Computed lattice parameter c and minimum optical phonon frequency across crystals of the WC type

Below are the lattice parameter c and minimum optical phonon frequency for 7 crystals of the WC type, calculated with SevenNet-l3i5 as implemented in SevenNet.

```
crystal   c (Å)  min. optical phonon at Γ (cm⁻¹)
NbC      2.9099                              403
VN       2.6488                              457
TaN      2.9010                              388
NbN      2.8984                              434
WN       2.9088                              217
IrRu     4.3636                              132
FeCo     4.1316                              134
```

The minimum optical phonon frequency is highest for VN, at 457 cm⁻¹, and lowest for IrRu, at 132 cm⁻¹. The lattice parameter c and the minimum optical phonon frequency broadly run against each other here: where the first is larger, the second is usually lower. The trend breaks for NbC relative to TaN, where a larger lattice parameter c (2.9099 Å rather than 2.9010 Å) comes with a minimum optical phonon frequency that is higher, namely 403 cm⁻¹ rather than 388 cm⁻¹. The minimum optical phonon frequency decreases monotonically through VN 457 cm⁻¹, NbN 434 cm⁻¹, TaN 388 cm⁻¹, which differ only by one element moving down its group. Despite a very similar lattice parameter c, 2.9099 Å and 2.9088 Å, the minimum optical phonon frequency of NbC (403 cm⁻¹) is clearly different from that of WN (217 cm⁻¹). The 4 crystals that contain nitrogen have a mean minimum optical phonon frequency of 374 cm⁻¹, against 223 cm⁻¹ for the rest.